### Sulfur-doped crystals that contain tellurium: change in volume per atom, maximum gap near the Fermi level and distance to the site's neighbours

We calculated the change in volume per atom, maximum gap near the Fermi level and distance to the site's neighbours of 12 sulfur-doped crystals that contain tellurium. The method was r2SCAN, and the program was the unnamed code.

```
crystal     crystal structure                     defect  change in volume (%)  max. gap near the Fermi level (eV)  mean distance to neighbours (Å)
BeTe              zinc blende  S-doped, cell of 54 atoms                -1.471                                2.35                           2.2106
ZnCu2SiTe4              I-42m  S-doped, cell of 32 atoms                -2.271                                0.49                           2.3269
Al2CuAgTe4                I-4  S-doped, cell of 32 atoms                -2.289                                1.51                           2.3965
Zn5CdTe6                   Cm  S-doped, cell of 24 atoms                -2.854                                1.28                           2.4251
InCuTe2                 I-42d  S-doped, cell of 32 atoms                -2.100                                0.37                           2.4410
Mg2AlAgTe4              I-42m  S-doped, cell of 40 atoms                -1.908                                2.27                           2.4898
MgTe                      R3m  S-doped, cell of 24 atoms                -3.237                                2.85                           2.5256
CdTe                 wurtzite  S-doped, cell of 36 atoms                -1.762                                1.15                           2.5991
Sr5TeSe4                 I4/m  S-doped, cell of 40 atoms                -0.491                                2.53                           3.1097
AuSbTe                   C2/c  S-doped, cell of 36 atoms                -0.970                                0.60                           3.1298
PbTe                rock salt  S-doped, cell of 32 atoms                -0.498                                1.02                           3.1617
BaTe                rock salt  S-doped, cell of 32 atoms                -1.585                                2.00                           3.3712
```

Of all crystals here, S-doped MgTe has the largest maximum gap near the Fermi level. Its value is 2.85 eV. The smallest maximum gap near the Fermi level belongs to S-doped InCuTe2, with 0.37 eV. In this table, the maximum gap near the Fermi level and the distance to the site's neighbours show no clear relation.